Calculated distance to the site's neighbours, substitution energy and maximum atomic spin moment for point defects in crystals that contain aluminium

Each row is one of 9 point defects in crystals that contain aluminium. The columns give distance to the site's neighbours, substitution energy and maximum atomic spin moment. Every value was calculated with r2SCAN, using VASP.

```
crystal	crystal structure	defect	mean distance to neighbours (Å)	substitution energy (eV)	max. spin moment of an atom (μB)
AlN	rock salt	Fe-doped, cell of 32 atoms	2.0768	3.819	3.94
MnAl2Ni3	P4/mmm	Pd-doped, cell of 24 atoms	2.5634	-0.231	3.83
AlGa2As3	P3m1	Fe-doped, cell of 24 atoms	2.4322	1.695	3.62
Al2Cu	P-3m1	Fe-doped, cell of 27 atoms	2.6865	0.218	2.36
AlNi	CsCl type	Ti-doped, cell of 32 atoms	2.6071	1.910	1.02
ScAlN2	P3m1	C-doped, cell of 36 atoms	2.0703	5.092	0.38
ScAlO3	R3c	Sn-doped, cell of 40 atoms	2.1495	7.052	0.26
Al2CdSe4	I-4	Ag-doped, cell of 35 atoms	2.6124	2.002	0.16
AlIn3O6	R3	Hg-doped, cell of 40 atoms	2.3331	5.176	0.11
```

Sorting by distance to the site's neighbours roughly reverses the order by substitution energy. The crystals with a larger distance to the site's neighbours mostly show a lower substitution energy. Sn-doped ScAlO3 and C-doped ScAlN2 form an exception. Sn-doped ScAlO3 has a larger distance to the site's neighbours (2.1495 Å against 2.0703 Å). Its substitution energy is higher all the same (7.052 eV against 5.092 eV). At the top of the substitution energy range is Sn-doped ScAlO3, with 7.052 eV. At the bottom is Pd-doped MnAl2Ni3, with −0.231 eV. Defects are treated as neutral. The reference for exchanged atoms is the pure elements.